Minimum optical phonon frequencies of crystals that contain oxygen

This table holds calculated minimum optical phonon frequencies for 11 crystals that contain oxygen. The method is MACE-MPA-0, the program MACE. The mean atomic mass is not a calculated result but follows from the formula.

```
crystal	min. optical phonon at Γ (cm⁻¹)	mean atomic mass (u)
Mg4MnO5 (I4/mmm)	123.7	23
Mg4HfTiO8 (C2/m)	79.7	32
Al3GaCu4O8 (P-3m1)	36.7	33
ScInO3 (R3m)	-137.2	42
Ca2ZrHfO6 (Fm-3m)	-232.5	45
BaCaNb2O6 (P4/mmm)	-120.7	46
BaSr2Zr3O9 (Cmmm)	-107.0	49
Hf2TiO6 (Immm)	-123.2	56
InAgO2 (R-3m)	74.2	64
BaSrHfPbO6 (Pmm2)	-95.4	71
Ba2SrPb3O9 (Pm)	20.2	75
```

In this table, mean atomic mass and minimum optical phonon frequency show no clear relation. The highest minimum optical phonon frequency in the table belongs to Mg4MnO5, 123.7 cm⁻¹, the lowest to Ca2ZrHfO6, -232.5 cm⁻¹. Imaginary frequencies appear in the table with a negative sign. Each one means that the structure, as given, is not stable. Calculations of this kind do not show whether all these crystals can be made. Some exist only on paper.